Results for nitrogen interstitials: gap between filled and empty levels and maximum atomic spin moment

For 6 nitrogen interstitials, the table gives the gap between filled and empty levels and maximum atomic spin moment. The values come from calculations with PBE, carried out in VASP.

| crystal | crystal structure | defect | gap between filled and empty levels (eV) | max. spin moment of an atom (μB) |
|---|---|---|---|---|
| Si5GeN8 | I-4 | N interstitial, cell of 29 atoms | 0.58 | 0.278 |
| Ti2N2O | Cmc2_1 | N interstitial, cell of 31 atoms | 0.44 | 0.217 |
| GaN | wurtzite | N interstitial, +3.6% biaxial strain in the (0001) plane, cell of 37 atoms | 0.31 | 0.389 |
| SiGe5N8 | I-4 | N interstitial, cell of 29 atoms | 0.23 | 0.326 |
| Al4GaN5 | C2/m | N interstitial, cell of 31 atoms | 0.02 | 0.212 |
| InAlN2 | P3m1 | N interstitial, +1.5% biaxial strain in the (0001) plane, cell of 37 atoms | 0.00 | 0.372 |

Sorting the crystals by gap between filled and empty levels leaves their maximum atomic spin moments without a recognizable pattern. Of all crystals in the table, the N interstitial in Si5GeN8 has the largest gap between filled and empty levels, at 0.58 eV. The smallest gap between filled and empty levels belongs to the N interstitial in InAlN2, at 0.00 eV.